For 8 crystals with the half-Heusler structure that contain platinum, we calculated the degree of spin polarisation near the Fermi level, maximum zone-centre phonon frequency without LO shift, lattice parameter a and maximum atomic spin moment with PBEsol, using VASP. The results are collected in the table below.

```
crystal	degree of spin polarisation (%)	max. phonon at Γ, no LO shift (cm⁻¹)	a (Å)	max. spin moment of an atom (μB)
MnPtP	99.24	228.58	5.778	3.671
MnPtAs	89.46	206.01	5.924	3.734
MnPtSb	84.53	180.60	6.140	3.795
NiCuPt	70.99	273.50	5.548	0.659
AlCoPt	70.30	292.81	5.747	1.658
MnGaPt	57.32	197.42	5.897	3.624
TiCuPt	14.27	237.53	5.754	0.541
PtReSb	6.53	158.94	6.157	1.088
```

- The maximum zone-centre phonon frequency without LO shift is highest for AlCoPt (292.81 cm⁻¹) and lowest for PtReSb (158.94 cm⁻¹).
- The lattice parameter a and the maximum zone-centre phonon frequency without LO shift largely run against each other here: a larger lattice parameter a usually comes with a lower maximum zone-centre phonon frequency without LO shift.
- One departure concerns MnPtAs and MnGaPt. With 5.924 Å, MnPtAs has a larger lattice parameter a than MnGaPt with 5.897 Å, but its maximum zone-centre phonon frequency without LO shift is higher: 206.01 cm⁻¹ compared with 197.42 cm⁻¹.
- The maximum zone-centre phonon frequency without LO shift drops steadily along MnPtP 228.58 cm⁻¹, MnPtAs 206.01 cm⁻¹, MnPtSb 180.60 cm⁻¹, as one element is replaced by the next one down its group.